**Table of Fermi velocity, band gap, lattice parameter a and formation energy for crystals with the wurtzite structure**

For 9 crystals with the wurtzite structure, the table shows the Fermi velocity, band gap, lattice parameter a and formation energy. These were obtained from PBEsol calculations in the unnamed code.

| crystal | mean Fermi velocity (×10⁵ m/s) | band gap (eV) | a (Å) | formation energy (eV/atom) |
|---|---|---|---|---|
| ZrAs | 1.63 | 0.0 | 3.92 | −0.34 |
| WP | 4.50 | 0.0 | 3.00 | 0.06 |
| LuSe | 2.54 | 0.0 | 3.97 | −1.11 |
| GaSn | 8.92 | 0.0 | 4.03 | 0.16 |
| NbN | 3.28 | 0.0 | 3.16 | −0.88 |
| WC | 3.44 | 0.0 | 3.09 | 0.47 |
| InS | 4.20 | 0.0 | 3.91 | −0.30 |
| PaN | 1.93 | 0.0 | 3.55 | −1.18 |
| GePb | 4.18 | 0.0 | 4.45 | 0.31 |

Of all crystals in the table, GePb has the largest lattice parameter a, at 4.45 Å. The smallest lattice parameter a belongs to WP, at 3.00 Å. In this table, the lattice parameter a and the formation energy show no clear relation. ZrAs and LuSe have nearly the same lattice parameter a, 3.92 Å and 3.97 Å. Their formation energy differs clearly, −0.34 eV/atom against −1.11 eV/atom.